The table below holds calculated values of maximum atomic spin moment, density of states near the Fermi level and distance to the site's neighbours for 17 point defects in crystals that contain iron. All of them come from PBEsol runs in VASP.

| crystal | crystal structure | defect | max. spin moment of an atom (μB) | DOS within 0.4 eV of the Fermi level (states/eV per atom) | mean distance to neighbours (Å) |
|---|---|---|---|---|---|
| Fe3CoNi2 | P3m1 | 16.7% Pt | 2.660 | 0.942 | 2.635 |
| InFe3C | Pm-3m | 25% Al | 1.113 | 1.004 | 2.623 |
| FeNi5Pt2 | P4/mmm | 5% Pd | 2.920 | 1.245 | 2.613 |
| Fe2Co6NiSi3 | P-3m1 | 11.1% Ge | 2.730 | 0.864 | 2.582 |
| FeNiPdPt | Pmmm | 12.5% Co | 3.102 | 0.916 | 2.582 |
| FeCo7 | P4/mmm | 7.14% Au | 2.474 | 1.153 | 2.539 |
| Fe | bcc | 6.25% Ta | 2.340 | 0.833 | 2.493 |
| FeCo5 | Cm | 10% Ru | 2.283 | 1.347 | 2.493 |
| FeNi | C2 | 16.7% Co | 2.602 | 1.022 | 2.474 |
| MnFe2Ni9 | P4/mmm | 11.1% Li | 3.259 | 0.827 | 2.459 |
| Fe3Si | Fm-3m | Al-doped, cell of 32 atoms | 2.451 | 0.859 | 2.443 |
| FeNiB2 | Amm2 | Pd-doped, cell of 24 atoms | 1.057 | 0.459 | 2.205 |
| FeB | Cmcm | 12.5% Cr | 1.382 | 0.746 | 2.139 |
| Fe3CoB4 | Amm2 | Ni-doped, cell of 24 atoms | 0.867 | 0.693 | 2.123 |
| SrLiFeO3 | P2/m | 16.7% F | 2.249 | 0.355 | 1.992 |
| Fe3N | P6_322 | 16.7% C | 1.960 | 0.911 | 1.890 |
| Fe3NiB4 | Pm | 12.5% C | 0.915 | 0.652 | 1.720 |

The density of states near the Fermi level ranges from 0.355 states/eV per atom for SrLiFeO3 with 16.7% F to 1.347 states/eV per atom for FeCo5 with 10% Ru. A larger distance to the site's neighbours tends to go with a higher density of states near the Fermi level.

Compare Fe3CoNi2 with 16.7% Pt with FeCo5 with 10% Ru: Fe3CoNi2 with 16.7% Pt has the larger distance to the site's neighbours (2.635 Å versus 2.493 Å) but the lower density of states near the Fermi level (0.942 states/eV per atom versus 1.347 states/eV per atom). Compare FeCo5 with 10% Ru and MnFe2Ni9 with 11.1% Li: similar distances to the site's neighbours (2.493 Å, 2.459 Å), clearly different densities of states near the Fermi level (1.347 states/eV per atom, 0.827 states/eV per atom). Crystals that contain boron (4 of them) reach a mean density of states near the Fermi level of 0.637 states/eV per atom, against 0.944 states/eV per atom for the rest.